### Calculated band gap, lattice parameter a, density and effective electron mass of crystals of space group Fm-3m that contain chlorine

This table gathers calculated values of the band gap, lattice parameter a, density and effective electron mass for 9 crystals of space group Fm-3m that contain chlorine. All of them come from PBEsol calculations run in VASP 6.6.1.

| crystal | band gap (eV) | a (Å) | density (g/cm³) | electron mass (mₑ) |
|---|---|---|---|---|
| Li2PtCl6 | 1.5 | 9.38 | 3.4 | 0.513 |
| K2TeCl6 | 2.4 | 10.08 | 2.7 | 0.515 |
| Li6MgCl8 | 6.0 | 10.17 | 2.2 | 0.416 |
| Cs2NaAlCl6 | 4.1 | 10.20 | 3.3 | 0.424 |
| Cs2ReCl6 | 0.9 | 10.21 | 4.1 | 1.698 |
| Cs2AgAsCl6 | 1.0 | 10.29 | 4.0 | 0.333 |
| Rb2CuBiCl6 | 0.9 | 10.29 | 4.0 | 0.377 |
| K3InCl6 | 3.7 | 10.79 | 2.4 | 0.472 |
| K2TlBiCl6 | 1.7 | 11.25 | 3.3 | 0.266 |

The highest density in this set belongs to Cs2ReCl6 (4.1 g/cm³), and the lowest density belongs to Li6MgCl8 (2.2 g/cm³). In general, a larger band gap goes along with a lower density in these crystals, with some exceptions.

The tendency does not hold for Cs2NaAlCl6 and K2TeCl6. Here the crystal with the larger band gap is Cs2NaAlCl6 (4.1 eV against 2.4 eV), but the density of Cs2NaAlCl6 (3.3 g/cm³) is higher than that of K2TeCl6 (2.7 g/cm³). If the crystals that contain caesium are taken separately, their 3 values of density average 3.8 g/cm³, whereas the others average 3.0 g/cm³.

Whether every crystal listed here can actually be made is not something these calculations reveal, and some are known only as hypothetical structures.